# Calculated band gaps of crystals that contain caesium

For 7 crystals that contain caesium, the band gaps were calculated with rev-vdW-DF2 using VASP 6.6.1. The results are given in the table below. Before the properties were calculated, each structure had been relaxed at the PBEsol level. The mean atomic mass in the table was obtained from the chemical formula and was not a result of the calculations.

```
crystal         structure  mean atomic mass (u)  band gap (eV)
Cs3Sb2Cl9            P321                  68.7           2.25
Cs6Cl4O              R-3c                  86.8           2.08
CsRbPb2IBr2Cl3       Pmm2                 102.6           1.66
CsNbS3               Amm2                  64.4           0.95
Cs2TlWF6            Fm-3m                  76.8           0.00
Cs2AgPdF6           Fm-3m                  59.4           0.00
Cs2AgSbI6          P4/mmm                 125.7           0.00
```

For the 3 crystals that contain chlorine, the band gap averaged 2.00 eV. The other crystals averaged 0.24 eV. A comparison of the band gap with the mean atomic mass revealed no systematic connection for these crystals.